### Screening of crystals that contain iron by maximum atomic spin moment and degree of spin polarisation near the Fermi level

For this screening we calculated the maximum atomic spin moment and degree of spin polarisation near the Fermi level of 7 crystals that contain iron using r2SCAN as implemented in the unnamed plane-wave code, and the results are collected in the table. All calculations start from structures relaxed earlier with PBEsol.

```
crystal,max. spin moment of an atom (μB),degree of spin polarisation (%)
Fe3NiSi2 (Amm2),2.24,19.60
MnFe2Co2 (Imm2),2.99,51.31
CrFeGe (P-62m),2.56,16.03
Ba2MnFeO6 (P4/mmm),3.16,82.06
FeSn (P6/mmm),2.44,1.73
Fe2CoNi2 (R3m),2.85,69.96
FeNiP4 (P2/m),0.71,16.28
```

As a rule, though not without exceptions, a crystal with a larger maximum atomic spin moment in this table also has a higher degree of spin polarisation near the Fermi level. An exception to this trend shows up with CrFeGe and Fe3NiSi2. Although CrFeGe has the larger maximum atomic spin moment of the two (2.56 μB against 2.24 μB), its degree of spin polarisation near the Fermi level is lower, at 16.03 % against 19.60 %. The 3 crystals that contain nickel have a mean maximum atomic spin moment of 1.93 μB, compared with 2.79 μB for the rest.